**Calculated substitution energy, change in volume per atom and distance to the site's neighbours of tin-doped crystals**

For 13 tin-doped crystals, substitution energy, change in volume per atom and distance to the site's neighbours were calculated with SevenNet-l3i5, using SevenNet.

| crystal | crystal structure | defect | substitution energy (eV) | change in volume (%) | mean distance to neighbours (Å) |
|---|---|---|---|---|---|
| TiN | rock salt | Sn-doped, cell of 32 atoms | 6.49 | 2.553 | 2.18 |
| Hf2TaNbN4 | P-6m2 | Sn-doped, cell of 32 atoms | 5.68 | 1.280 | 2.41 |
| ZrHfTiN3 | P3m1 | Sn-doped, +3% biaxial strain in the (0001) plane, cell of 24 atoms | 5.47 | 1.563 | 2.26 |
| Al13Os4 | C2/m | Sn-doped, cell of 34 atoms | 1.34 | 1.713 | 2.85 |
| CdTe | zinc blende | Sn-doped, cell of 32 atoms | 0.89 | 1.253 | 3.08 |
| Al4CuRh | I422 | Sn-doped, cell of 24 atoms | 0.59 | 2.109 | 3.04 |
| Co | hcp | Sn-doped, cell of 36 atoms | 0.46 | 2.670 | 2.61 |
| Ga7Te10 | R32 | Sn-doped, cell of 34 atoms | 0.44 | 1.746 | 2.86 |
| AlGa3Sb4 | Pmm2 | Sn-doped, cell of 32 atoms | 0.38 | -0.134 | 2.70 |
| In | I-43m | Sn-doped, cell of 29 atoms | 0.14 | 0.249 | 3.64 |
| ZrTi2H3 | Ama2 | Sn-doped, cell of 24 atoms | 0.01 | -1.498 | 2.97 |
| Ba2MgGa7 | P-4m2 | Sn-doped, cell of 40 atoms | -0.13 | 0.772 | 2.78 |
| Cs3Sb2Br9 | P-3m1 | Sn-doped, cell of 28 atoms | -0.15 | -0.818 | 2.84 |

Of all crystals here, Sn-doped TiN has the highest substitution energy and Sn-doped Cs3Sb2Br9 the lowest. The change in volume per atom and the substitution energy tend to rise together: a larger change in volume per atom mostly comes with a higher substitution energy.

An exception: Sn-doped Co has a larger change in volume per atom than Sn-doped Hf2TaNbN4 (2.670 % against 1.280 %), while its substitution energy is lower (0.46 eV against 5.68 eV). Among the 3 crystals that contain nitrogen, the mean substitution energy is 5.88 eV. Among the others it is 0.40 eV.